## Data for crystals of space group P2/m: calculated densities of states near the Fermi level

We calculated the densities of states near the Fermi level of 14 crystals of space group P2/m with PBE. The calculations were run in FLEUR MaX-R8.1, and the results are collected in the table below. The crystal structures were relaxed beforehand with PBEsol, a different method from the one used for the values here. Unlike the other columns, the mean atomic mass was not calculated but simply taken from the formula.

| crystal | mean atomic mass (u) | DOS within 0.2 eV of the Fermi level (states/eV per atom) |
|---|---|---|
| MnFeB8 | 19.7 | 0.185 |
| Al5Co | 32.3 | 0.358 |
| MnFe4Ni5 | 57.2 | 0.847 |
| HfNb2MoN4 | 64.5 | 0.267 |
| TiNb3 | 81.6 | 1.528 |
| CoAg | 83.4 | 1.035 |
| MnFeNiPt | 91.1 | 1.351 |
| TiNb2Re | 105.0 | 1.021 |
| Ni3AuSn4 | 106.0 | 0.498 |
| HfNb3 | 114.3 | 1.409 |
| TaNbMo2 | 116.4 | 0.646 |
| Ag3AuSn4 | 124.4 | 0.359 |
| MnFe4Pt5 | 125.4 | 0.739 |
| InAu3Sb | 165.5 | 0.350 |

No clear connection between the density of states near the Fermi level and the mean atomic mass can be seen in these data. Although the density of states near the Fermi level of Al5Co (0.358 states/eV per atom) is close to that of Ag3AuSn4 (0.359 states/eV per atom), their mean atomic masses are well apart, at 32.3 u and 124.4 u. The density of states near the Fermi level ranges from 0.185 states/eV per atom for MnFeB8 to 1.528 states/eV per atom for TiNb3.